For 19 point defects in crystals that contain silicon, we calculated the change in volume per atom and distance to the site's neighbours with PET-OMAD-S+D3(BJ), using UPET. The results are collected in the table below.

| crystal | crystal structure | defect | change in volume (%) | mean distance to neighbours (Å) |
|---|---|---|---|---|
| SiO2 | C2/c | Ge-doped, cell of 36 atoms | 0.297 | 1.7346 |
| SiGe3O8 | Pmmm | Ga-doped, cell of 48 atoms | 0.548 | 1.9149 |
| SiSnC2 | P3m1 | 25% B | −1.869 | 1.9767 |
| Si5SnC6 | R3 | B-doped, cell of 24 atoms | 1.749 | 1.9945 |
| Bi2SiO5 | Cmc2_1 | S-doped, cell of 32 atoms | 3.367 | 2.0524 |
| SiC | R3m | Sn-doped, cell of 40 atoms | 2.393 | 2.0616 |
| TiSiC2 | P6_3mc | 25% Sb | 5.198 | 2.0895 |
| Li2SiO3 | Cmc2_1 | Cd-doped, cell of 36 atoms | 4.178 | 2.1845 |
| GeSiC2 | P-6m2 | As-doped, cell of 36 atoms | 1.970 | 2.2398 |
| TiSi2GeN4O2 | P1 | 25% Cl | 6.475 | 2.2645 |
| Ca3SiO | Imma | 25% N | 1.179 | 2.2885 |
| MgSiAs2 | I-42d | P-doped, cell of 32 atoms | −0.681 | 2.3811 |
| Si7Ge6C | R3 | Al-doped, cell of 28 atoms | 0.626 | 2.4072 |
| SiGe7 | Pmn2_1 | Al-doped, cell of 32 atoms | 0.615 | 2.4166 |
| Si7Ge2C3 | Cm | Bi-doped, cell of 36 atoms | 1.784 | 2.5780 |
| PdPtRu2Si4 | Pm | 25% Zn | 3.424 | 2.5906 |
| RuSi | P2_13 | 25% Al | 0.982 | 2.6644 |
| MoSiSn | P3_212 | 11.1% Al | −1.433 | 2.6759 |
| Ru4Si3Ge | R3 | Ga-doped, cell of 32 atoms | −0.096 | 2.6910 |

We see no clear connection between the change in volume per atom and the distance to the site's neighbours among these crystals.